# Distance to the site's neighbours and change in volume per atom of point defects in crystals that contain germanium

The table lists 13 point defects in crystals that contain germanium. For each one it gives the distance to the site's neighbours and change in volume per atom. All values were calculated with GFN1-xTB in tblite 0.8.0.

```
crystal	crystal structure	defect	mean distance to neighbours (Å)	change in volume (%)
Si2Ge	Cm	C-doped, cell of 36 atoms	2.05	-3.757
Si3Ge5Sn2	I-4m2	B-doped, cell of 30 atoms	2.19	-2.779
Si3Ge5	P-43m	N-doped, cell of 32 atoms	2.26	-2.766
SiGe	Imm2	P-doped, −1.2% biaxial strain in the (110) plane, cell of 32 atoms	2.38	-0.371
Ge6SnC	P3m1	In-doped, cell of 32 atoms	2.41	-1.470
SiGe7	Cmm2	P-doped, −1% biaxial strain in the (110) plane, cell of 32 atoms	2.47	0.557
Si7Ge9	P3m1	P-doped, cell of 48 atoms	2.48	-0.260
Ge	P6_3/mmc	Ga-doped, cell of 36 atoms	2.55	0.462
Ge3Sn	P3m1	16.7% P	2.55	-1.991
SiGe5C2	P-42m	In-doped, cell of 32 atoms	2.61	0.550
Ge11Sn5	P3m1	6.67% Bi	2.68	0.370
GeSn	zinc blende	Bi-doped, cell of 32 atoms	2.69	1.008
SiGe5	R3	In-doped, cell of 24 atoms	2.70	0.526
```

Crystals with a larger change in volume per atom tend to have a larger distance to the site's neighbours as well. Take P-doped SiGe7 and Ge11Sn5 with 6.67% Bi. The change in volume per atom of P-doped SiGe7 is larger (0.557 % vs. 0.370 %), but its distance to the site's neighbours is smaller (2.47 Å vs. 2.68 Å). This goes against the trend. The distance to the site's neighbours is largest for In-doped SiGe5 (2.70 Å) and smallest for C-doped Si2Ge (2.05 Å). 8 crystals in the table contain silicon. Their mean distance to the site's neighbours is 2.39 Å. For the others, the mean is 2.58 Å.